Calculated distance to the site's neighbours, density of states near the Fermi level and change in volume per atom for point defects in crystals that contain calcium

We calculated distance to the site's neighbours, density of states near the Fermi level and change in volume per atom for 12 point defects in crystals that contain calcium. The runs used PBEsol in the unnamed code. Results are in the table.

\begin{tabular}{lrrrrr}
\hline
crystal & crystal structure & defect & mean distance to neighbours (Å) & DOS within 0.4 eV of the Fermi level (states/eV per atom) & change in volume (\%) \\
\hline
CaCuP & P6\_3/mmc & Hg-doped, cell of 24 atoms & 2.4760 & 0.300 & 3.15 \\
CaNiGe & P4/nmm & In-doped, cell of 24 atoms & 2.6146 & 0.697 & 2.55 \\
Ca2Al7Cu & Cmm2 & Sn-doped, cell of 30 atoms & 2.7290 & 0.281 & 1.50 \\
CaSi2 & R-3m & 6.25\% Sb, −1.2\% biaxial strain in the (0001) plane & 2.5894 & 0.288 & 1.05 \\
SrCaIr3O8 & R3m & F-doped, cell of 26 atoms & 2.1204 & 0.444 & 0.75 \\
CaCdBiF & P4/nmm & Te-doped, cell of 32 atoms & 3.2220 & 0.143 & 0.68 \\
CaCuO2 & P4/mmm & Ag-doped, cell of 32 atoms & 2.5976 & 0.333 & 0.26 \\
CaSb2 & Cmcm & Ga-doped, cell of 24 atoms & 3.0520 & 0.312 & -0.23 \\
CaB3C3 & R3m & Ce-doped, cell of 28 atoms & 2.7014 & 0.300 & -0.57 \\
SrCaZr2Al8 & R3m & Nb-doped, cell of 48 atoms & 3.1526 & 0.471 & -0.68 \\
CaCu2O3 & Pmmn & 4.17\% H & 1.6160 & 0.281 & -0.83 \\
CaLiSn & P-6m2 & Ni-doped, cell of 36 atoms & 2.6613 & 0.501 & -1.19 \\
\hline
\end{tabular}

No clear link between the change in volume per atom and the density of states near the Fermi level appears in these results. The density of states near the Fermi level of In-doped CaNiGe is the highest in the set (0.697 states/eV per atom). The density of states near the Fermi level of Te-doped CaCdBiF is the lowest (0.143 states/eV per atom).